## Values of band gap, ionisation energy and electron affinity obtained for films that contain phosphorus

The following table contains the band gap, ionisation energy and electron affinity of 15 films that contain phosphorus. These values were obtained by calculation with HSE06@PBE, run in GPAW. Before these calculations, the structures had been relaxed using PBEsol.

```
crystal           crystal structure    film  band gap (eV)  ionisation energy (eV)  electron affinity (eV)
AlIn2SbP2(100)                 Imm2   8.4 Å          1.589                   5.291                    3.70
GaInAsP(010)                     Cm  10.2 Å          1.501                   5.447                    3.95
AlGa4As4P(010)                   Cm   7.9 Å          1.718                   5.524                    3.81
AlBP2(11-20)                   P3m1   7.0 Å          1.900                   5.652                    3.75
GaInP2(11-20)                   R3m   6.0 Å          1.089                   5.679                    4.59
Ga3As2P(100)                 Pmn2_1   4.0 Å          2.330                   5.753                    3.42
Al2GaAs2P(11-20)               P3m1   5.9 Å          0.956                   5.762                    4.81
Ga3AsP2(110)                 Cmc2_1   7.6 Å          2.335                   5.792                    3.46
Al2InAsP2(100)                 Imm2   6.0 Å          1.119                   5.838                    4.72
AlIn3P4(11-20)                 P3m1   8.1 Å          2.445                   5.893                    3.45
GaP(11-20)                 wurtzite   7.7 Å          2.428                   5.969                    3.54
Al2InAs2P(010)                   Cm   4.1 Å          2.601                   5.986                    3.38
MgSiP2(010)                  Pna2_1   8.1 Å          2.318                   6.087                    3.77
Pb2P2S7(001)                     C2  21.8 Å          2.793                   6.305                    3.51
LiZnPS4(100)                    I-4  11.4 Å          3.778                   7.015                    3.24
```

The largest band gap in the table was that of LiZnPS4(100) (3.778 eV), and the smallest was that of Al2GaAs2P(11-20) (0.956 eV). The electron affinity and the band gap generally moved in opposite directions: a larger electron affinity mostly went with a smaller band gap. This tendency did not hold for Pb2P2S7(001) and Ga3As2P(100). Although Pb2P2S7(001) had the larger electron affinity (3.51 eV against 3.42 eV), its band gap of 2.793 eV was larger than the 2.330 eV of Ga3As2P(100).